This table lists the Debye temperature and mean nearest-neighbour distance of 11 crystals that contain carbon. All values were calculated with r2SCAN in the unnamed plane-wave code.

| crystal | structure | elastic Debye temperature (K) | mean nearest-neighbour distance (Å) |
|---|---|---|---|
| Hf3Al2WC2 | P3m1 | 445 | 2.381 |
| ZrHfCO | P4/mmm | 525 | 2.293 |
| Ge3Sn2C | Imm2 | 326 | 2.235 |
| HfTiCN | P4/mmm | 682 | 2.214 |
| Nb4CN3 | P4/mmm | 666 | 2.202 |
| TaNbC | P3m1 | 469 | 2.191 |
| TaVWC2 | R3m | 514 | 2.115 |
| TiMoC | I4_1md | 473 | 2.039 |
| GeC | zinc blende | 752 | 1.978 |
| Si7GeC8 | P3m1 | 1103 | 1.891 |
| YB2C2 | P4/mbm | 829 | 1.752 |

The Debye temperature and the mean nearest-neighbour distance mostly move in opposite directions: a higher Debye temperature usually comes with a smaller mean nearest-neighbour distance. Compare HfTiCN with TiMoC. Although HfTiCN has the higher Debye temperature (682 K, against 473 K), its mean nearest-neighbour distance of 2.214 Å is larger than the 2.039 Å of TiMoC.